**Table of c-axis thermal expansion coefficient at 300 K, elastic constant C11, Young's modulus and maximum zone-centre phonon frequency without LO shift, crystals of space group I4/mmm**

The table lists c-axis thermal expansion coefficient at 300 K, elastic constant C11, Young's modulus and maximum zone-centre phonon frequency without LO shift for 14 crystals of space group I4/mmm. All values were calculated with PET-OMAD-S in UPET.

```
crystal   c-axis thermal expansion coefficient at 300 K (×10⁻⁶/K)  C11 (GPa)  Young's modulus (GPa)  max. phonon at Γ, no LO shift (cm⁻¹)
Sc3GaN4                                                        11      373.4                 353.59                                   576
TaMo2                                                           6      388.1                 224.37                                   266
InAu2                                                          26      101.8                  28.51                                   152
TaAs2                                                          14      236.2                 211.32                                   221
MoSi2                                                           7      371.3                 376.96                                   411
BaO2                                                            9      137.5                 100.21                                   885
ScAu2                                                          13      155.2                 135.94                                   222
HfAu2                                                           8      177.7                 101.05                                   137
Ca2Bi                                                          11       57.6                  57.16                                   216
SrCu2Se2                                                       39      117.0                  64.33                                   180
Sc2InN3                                                        10      381.7                 302.36                                   572
Ca2Sb                                                           6       64.6                  64.13                                   224
LuAu2                                                          14      134.4                 111.26                                   123
Au2Sn                                                           1      104.8                  46.14                                   129
```

A higher elastic constant C11 mostly goes with a higher Young's modulus. TaMo2 and MoSi2 break the trend. The elastic constant C11 is higher for TaMo2 (388.1 GPa) than for MoSi2 (371.3 GPa). The Young's modulus is lower for TaMo2 (224.37 GPa) than for MoSi2 (376.96 GPa). The crystals that contain scandium number 3. Their Young's modulus is 263.96 GPa on average, against 125.95 GPa for the others. MoSi2 has the highest Young's modulus in the table, 376.96 GPa. The lowest Young's modulus belongs to InAu2, with 28.51 GPa.